Crystals that contain neodymium: calculated net spin moment per atom outside the frozen 4f shells and volume per atom

This table reports calculated net spin moment per atom outside the frozen 4f shells and volume per atom for 10 crystals that contain neodymium. The calculations used PBE in VASP 6.6.1. With PBE, calculated volumes generally exceed measured values slightly, which makes the densities slightly too low.

```
crystal,structure,"net moment per atom, without frozen 4f (μB)",volume per atom (Å³)
NdMn2In9,Cmmm,0.00,23.79
Nd4InNi,F-43m,0.00,28.59
NdCrSe3,Pnma,0.00,21.99
Nd4InFe,F-43m,0.01,27.95
Nd10MgFeSb4,I422,0.08,29.89
NdIn6Co3,Pmmn,0.18,20.33
Nd3Mn9Ge2Sn3,Amm2,0.18,19.08
Nd2Cr2GeS8,Cmc2_1,0.46,21.26
NdMn9Si4,I4/mcm,0.47,12.87
Nd2Mn12As7,P-3,1.40,15.29
```

- Separating the 4 crystals that contain manganese from the others gives mean net spin moment per atom outside the frozen 4f shells values of 0.51 μB and 0.12 μB, respectively.
- Crystals with a larger net spin moment per atom outside the frozen 4f shells tend to have a smaller volume per atom.
- The tendency does not hold for Nd10MgFeSb4 relative to NdMn2In9: with 0.08 μB against 0.00 μB, Nd10MgFeSb4 has the larger net spin moment per atom outside the frozen 4f shells, but its volume per atom of 29.89 Å³ is larger than that of NdMn2In9, 23.79 Å³.
- Another exception is found in Nd4InFe relative to NdCrSe3: the net spin moment per atom outside the frozen 4f shells is larger for Nd4InFe (0.01 μB versus 0.00 μB), whereas the volume per atom is larger for Nd4InFe (27.95 Å³ versus 21.99 Å³).